The table lists 10 germanium-doped crystals together with their change in volume per atom and distance to the site's neighbours, as calculated with r2SCAN in the unnamed code.

| crystal | crystal structure | defect | change in volume (%) | mean distance to neighbours (Å) |
|---|---|---|---|---|
| Ga4CdBi4S | Cm | Ge-doped, cell of 30 atoms | 0.850 | 2.785 |
| TaC | rock salt | Ge-doped, cell of 54 atoms | 2.109 | 2.440 |
| Al4Ga2As3P3 | P3m1 | Ge-doped, cell of 48 atoms | 0.345 | 2.461 |
| InP | zinc blende | Ge-doped, cell of 54 atoms | -0.251 | 2.432 |
| MnGaCo2 | Heusler | Ge-doped, cell of 32 atoms | -0.030 | 2.438 |
| LaBiTeO2 | I4mm | Ge-doped, cell of 25 atoms | 2.463 | 2.466 |
| ScNbO4 | P2/c | Ge-doped, cell of 48 atoms | -0.975 | 1.911 |
| In2HgS4 | I4_1/amd | Ge-doped, cell of 28 atoms | -0.866 | 2.546 |
| Fe2O3 | R-3c | Ge-doped, cell of 40 atoms | 17.251 | 1.923 |
| In2SnTe | I-42d | Ge-doped, cell of 32 atoms | -1.346 | 2.655 |

Of the crystals in the table, Ge-doped Fe2O3 has the largest change in volume per atom, at 17.251 %, and Ge-doped In2SnTe the smallest, at -1.346 %. Knowing the distance to the site's neighbours of a crystal in this table tells us little about its change in volume per atom.